Crystals that contain gallium and their Fermi velocity and mean nearest-neighbour distance

The table below lists 12 crystals that contain gallium with their Fermi velocity and mean nearest-neighbour distance. All values were calculated with AM05 in SIESTA 5.4.2.

\begin{tabular}{lrrr}
\hline
crystal & structure & mean Fermi velocity (×10⁵ m/s) & mean nearest-neighbour distance (Å) \\
\hline
GaInAsN & P3m1 & 3.898 & 2.2603 \\
GaAuTeSe & R3m & 3.443 & 2.5259 \\
GaSi & I-4m2 & 11.935 & 2.5752 \\
CaGa2 & R-3m & 7.353 & 2.7976 \\
LiGa2Pt & Heusler & 10.967 & 2.6441 \\
AlGaCo2 & P4/mmm & 2.635 & 2.4565 \\
GaBSbAs & P3m1 & 8.184 & 2.2723 \\
LiGa2Pd & Heusler & 10.671 & 2.6418 \\
Ga2SbN & P3m1 & 5.503 & 2.1642 \\
LiGa & Fd-3m & 5.396 & 2.6793 \\
GaCo & CsCl type & 2.753 & 2.4639 \\
GaAgPtRu & F-43m & 3.357 & 2.6738 \\
\hline
\end{tabular}

Among these crystals, GaSi has the highest Fermi velocity (11.935 ×10⁵ m/s) and AlGaCo2 the lowest (2.635 ×10⁵ m/s). Knowing the Fermi velocity of one of these crystals tells you little about its mean nearest-neighbour distance.

Crystals that contain lithium (3 of them) have a mean Fermi velocity of 9.011 ×10⁵ m/s, whereas the other crystals average 5.451 ×10⁵ m/s. The Fermi velocity of Ga2SbN (5.503 ×10⁵ m/s) is very close to that of LiGa (5.396 ×10⁵ m/s). Their mean nearest-neighbour distance, 2.1642 Å and 2.6793 Å, is clearly different.

Keep in mind that not every crystal listed here has necessarily been made. Some are known only from calculations, and these calculations cannot show whether they can be made.